Crystals of space group F-43m: Young's modulus and linear thermal expansion coefficient at 300 K

We ran PET-OMAD-S calculations in UPET 0.3.1 for 10 crystals of space group F-43m. The table shows the resulting Young's modulus and linear thermal expansion coefficient at 300 K.

```
crystal     Young's modulus (GPa)  linear thermal expansion at 300 K (×10⁻⁶/K)
HfTeS                       41.54                                         12.3
Be5Pd                      283.10                                         11.9
Li2AlAg                     68.35                                         22.3
LiMgRhSn                   110.34                                         14.6
BaSrNbAlO6                 255.28                                          9.1
Li2InAu                     53.78                                         20.7
LiMgPdSn                    90.44                                         18.3
Li2AlPt                     99.04                                         15.0
TiAlCuIr                   128.58                                         11.8
Li2PtSb                     74.46                                         17.7
```

As a rule, a higher Young's modulus comes with a smaller linear thermal expansion coefficient at 300 K. There may be exceptions. Take LiMgPdSn and HfTeS. The Young's modulus of LiMgPdSn is higher (90.44 GPa vs. 41.54 GPa), but its linear thermal expansion coefficient at 300 K is larger (18.3 ×10⁻⁶/K vs. 12.3 ×10⁻⁶/K). This goes against the trend.

Of all crystals in the table, Li2AlAg has the largest linear thermal expansion coefficient at 300 K (22.3 ×10⁻⁶/K). BaSrNbAlO6 has the smallest linear thermal expansion coefficient at 300 K (9.1 ×10⁻⁶/K). Split the table into two groups. The 6 crystals that contain lithium have a mean linear thermal expansion coefficient at 300 K of 18.1 ×10⁻⁶/K. The rest have a mean of 11.3 ×10⁻⁶/K.